## Films with (0001) faces: density of states near the Fermi level, mean nearest-neighbour distance, surface energy and work function

I ran PBEsol calculations in Quantum ESPRESSO 7.5 for 10 films with (0001) faces. The table gives their density of states near the Fermi level, mean nearest-neighbour distance, surface energy and work function.

| crystal | crystal structure | film | DOS within 0.2 eV of the Fermi level (states/eV per atom) | mean nearest-neighbour distance (Å) | surface energy (J/m²) | work function (eV) |
|---|---|---|---|---|---|---|
| ScCd3(0001) | P6_3/mmc | 4.8 Å | 1.20 | 2.9330 | 0.95 | 4.119 |
| Ti2O3(0001) | R-3c | 4.6 Å | 0.62 | 1.8662 | 1.29 | 3.351 |
| Ag(0001) | hcp | 7.1 Å | 0.30 | 2.8520 | 1.03 | 4.633 |
| MnFe2Ni9(0001) | P-3m1 | 6.1 Å | 1.09 | 2.4481 | 2.46 | 5.171 |
| NbSi2(0001) | P6_422 | 4.4 Å | 0.56 | 2.5626 | 2.37 | 4.410 |
| Co(0001) | hcp | 13.9 Å | 0.84 | 2.4139 | 2.54 | 5.142 |
| In(0001) | P6_3/mmc | 5.4 Å | 0.66 | 3.2973 | 0.44 | 4.093 |
| Sc(0001) | hcp | 20.3 Å | 2.27 | 3.1372 | 1.40 | 3.549 |
| Ru(0001) | hcp | 8.5 Å | 1.20 | 2.5698 | 3.03 | 5.166 |
| Tc(0001) | hcp | 4.4 Å | 1.10 | 2.5205 | 2.59 | 4.826 |

Crystals with a higher surface energy mostly have a larger work function as well. It is a tendency, not a strict rule. Ti2O3(0001) and ScCd3(0001) go against this. Ti2O3(0001) has the higher surface energy, 1.29 J/m² against 0.95 J/m². Yet its work function is smaller, 3.351 eV against 4.119 eV. Likewise, Sc(0001) and Ag(0001) do not follow it. For surface energy, Sc(0001) comes out at 1.40 J/m² and Ag(0001) at 1.03 J/m², so Sc(0001) has the higher surface energy. For work function, Sc(0001) gives 3.549 eV and Ag(0001) gives 4.633 eV, so the work function of Sc(0001) is smaller.